### Results for crystals that contain scandium: product of resistivity and mean free path and Drude plasma energy

The table below lists the product of resistivity and mean free path and Drude plasma energy of 17 crystals that contain scandium, as they were calculated with r2SCAN in the unnamed code. No calculation was needed for the mean atomic mass, which was obtained from the formula of each crystal.

```
crystal         structure  resistivity × mean free path (×10⁻¹⁶ Ω m²)  Drude plasma energy (eV)  mean atomic mass (u)
ScH2             fluorite                                       12.64                       4.8                    16
Sc2AlC2            I4/mmm                                       11.63                       4.4                    28
ScAl3          Cu3Au type                                       13.22                       5.9                    31
Sc2C                 R-3m                                       29.75                       1.8                    34
ScP2               P6/mmm                                        7.93                       7.8                    36
ScS             rock salt                                        8.69                       6.7                    39
Sc4O                Pm-3m                                        8.75                       3.8                    39
BaScO3   cubic perovskite                                       13.34                       2.8                    46
MgScCu2           Heusler                                        9.23                       5.8                    49
Sc2Co              I4/mcm                                       12.91                       3.3                    50
Sc2PSe               R-3m                                       15.67                       4.4                    50
Sc3In          Cu3Au type                                       11.02                       3.3                    62
ScHfN2               R-3m                                       10.44                       6.8                    63
ScGa3          Cu3Au type                                        8.95                       7.1                    64
Sc2GeTe              R-3m                                       61.80                       2.1                    73
ScZr3          Cu3Au type                                        8.88                       4.6                    80
ScIn3          Cu3Au type                                       10.69                       6.3                    97
```

In most cases, a crystal with a higher Drude plasma energy than another had a smaller product of resistivity and mean free path. This did not hold for ScAl3 and Sc4O. The Drude plasma energy of ScAl3 was higher (5.9 eV against 3.8 eV), while its product of resistivity and mean free path was larger (13.22 ×10⁻¹⁶ Ω m² against 8.75 ×10⁻¹⁶ Ω m²). The product of resistivity and mean free path ranged from 7.93 ×10⁻¹⁶ Ω m² for ScP2 to 61.80 ×10⁻¹⁶ Ω m² for Sc2GeTe. No consistent rise or fall of the product of resistivity and mean free path appeared in the series ScAl3 13.22 ×10⁻¹⁶ Ω m², ScGa3 8.95 ×10⁻¹⁶ Ω m², ScIn3 10.69 ×10⁻¹⁶ Ω m², although only one element changed, down its group.